## Crystals of four elements: density and mean nearest-neighbour distance

The table lists density and mean nearest-neighbour distance for 14 crystals of four elements, calculated with SevenNet-0 in SevenNet. The mean atomic mass in the table comes from the formula of each crystal rather than from the calculations.

```
crystal             density (g/cm³)  mean nearest-neighbour distance (Å)  mean atomic mass (u)
HfTiNb2Si8 (Cm)                 5.7                                 2.53                    53
Ga5InAs5P (P1)                  5.0                                 2.46                    72
MnFe2Pd5Pt2 (P4mm)             12.8                                 2.63                   109
Ba2LiAlO4 (P4/mmm)              5.0                                 2.10                    47
Zn2Cd2TeSe3 (Cm)                5.3                                 2.58                    90
CoSnBi2O6 (R3)                  8.3                                 2.13                    69
KNaAg2Se2 (Cm)                  4.3                                 2.76                    73
AlGa5Sb5P (Cm)                  4.9                                 2.59                    85
Ga2Cd3SnO8 (Cm)                 6.5                                 2.06                    52
NaPb2BiO6 (P4mm)                7.4                                 2.16                    74
La2AlBiO6 (P4/mmm)              7.0                                 2.13                    61
Mg2SiSnN4 (I-4)                 4.2                                 1.90                    31
Zn4TeSe2S (Pmm2)                5.0                                 2.46                    72
Si2GeSn3S12 (P1)                3.1                                 2.24                    48
```

The mean nearest-neighbour distance ranges from 1.90 Å for Mg2SiSnN4 to 2.76 Å for KNaAg2Se2. There is a general tendency for a larger mean nearest-neighbour distance to go with a higher mean atomic mass. A departure from this pattern is seen for HfTiNb2Si8 and NaPb2BiO6. Their mean nearest-neighbour distances are 2.53 Å and 2.16 Å, so HfTiNb2Si8 has the larger mean nearest-neighbour distance, but the mean atomic masses are 53 u and 74 u, so the mean atomic mass of HfTiNb2Si8 is lower.

Whether every crystal considered here can be made is not something these calculations can establish, and some exist only on paper.